The table lists the change in volume per atom and distance to the site's neighbours of 9 point defects in crystals that contain barium. All values were calculated with PET-OMat-S in UPET.

<table>
<tr><th>crystal</th><th>crystal structure</th><th>defect</th><th>change in volume (%)</th><th>mean distance to neighbours (Å)</th></tr>
<tr><td>BaSrLi2H6</td><td>P4/mmm</td><td>16.7% O</td><td>0.81</td><td>1.879</td></tr>
<tr><td>BaCd2As2</td><td>P-3m1</td><td>25% Al</td><td>-1.57</td><td>2.717</td></tr>
<tr><td>BaLaAlS4</td><td>P2_1/m</td><td>Sn-doped, cell of 28 atoms</td><td>2.13</td><td>2.400</td></tr>
<tr><td>Ba4MgZnAs4</td><td>I222</td><td>25% Cs</td><td>3.77</td><td>3.600</td></tr>
<tr><td>BaMg2Al2</td><td>Cm</td><td>Ga-doped, cell of 30 atoms</td><td>-0.31</td><td>2.825</td></tr>
<tr><td>BaSi2</td><td>Pnma</td><td>6.25% F</td><td>-0.76</td><td>2.602</td></tr>
<tr><td>BaLa2PdO5</td><td>P4/mbm</td><td>Se-doped, cell of 36 atoms</td><td>4.08</td><td>2.315</td></tr>
<tr><td>BaClF</td><td>P4/nmm</td><td>Te-doped, cell of 24 atoms</td><td>3.69</td><td>3.477</td></tr>
<tr><td>BaO</td><td>rock salt</td><td>La-doped, cell of 32 atoms</td><td>-1.63</td><td>2.538</td></tr>
</table>

The change in volume per atom is largest for Se-doped BaLa2PdO5, 4.08 %, and smallest for La-doped BaO, -1.63 %. In this table the change in volume per atom and the distance to the site's neighbours show no clear relation.